Calculations were carried out with VASP 6.6.1 at the LDA level for 10 crystals that contain yttrium. The band gap and density obtained are listed below.

| crystal | structure | band gap (eV) | density (g/cm³) |
|---|---|---|---|
| YSc3Pt4Bi4 | P-43m | 0.00 | 11.36 |
| Y3Ga2In3N8 | Cm | 1.07 | 7.31 |
| YScIn2N4 | P4mm | 0.43 | 7.01 |
| Y2ScAlGaIn3N8 | Cm | 1.22 | 6.91 |
| YSc2AlGaIn3N8 | Cm | 1.24 | 6.73 |
| LaY3Se4 | Pm-3m | 0.00 | 6.32 |
| YAlO3 | R-3c | 5.06 | 5.55 |
| YSc2AlN4 | I-4m2 | 0.22 | 4.84 |
| YAlO3 | P6_3/mmc | 3.76 | 4.77 |
| YB4 | P4/mbm | 0.00 | 4.50 |

The density ranges from 4.50 g/cm³ for YB4 to 11.36 g/cm³ for YSc3Pt4Bi4. The density and the band gap appear to be unrelated within this set. For YSc2AlN4 and YAlO3 (P6_3/mmc), the density is nearly identical (4.84 g/cm³ and 4.77 g/cm³), but the band gap differs markedly (0.22 eV and 3.76 eV).